Results for crystals that contain oxygen: effective hole mass and electronic permittivity

For 8 crystals that contain oxygen, the effective hole mass and electronic permittivity were calculated with r2SCAN+D3(BJ). The calculations were performed with the unnamed code, and the results are collected in the table.

| crystal | structure | hole mass (mₑ) | electronic relative permittivity |
|---|---|---|---|
| LuNbO4 | I4_1/a | 2.0 | 4.6 |
| LaLuO3 | P-6m2 | 1.8 | 3.4 |
| BSbO4 | I4_1/amd | 1.8 | 4.1 |
| Mg2TiSnO6 | R3 | 1.7 | 4.0 |
| MgTiZnSnO6 | R3 | 1.5 | 4.4 |
| LuYIn2O6 | Imm2 | 1.3 | 4.2 |
| Sr4CaO5 | I4/m | 0.9 | 3.5 |
| ScAuO2 | R-3m | 0.4 | 6.7 |

For the crystals in the table, the electronic permittivity gives no clear indication of the effective hole mass.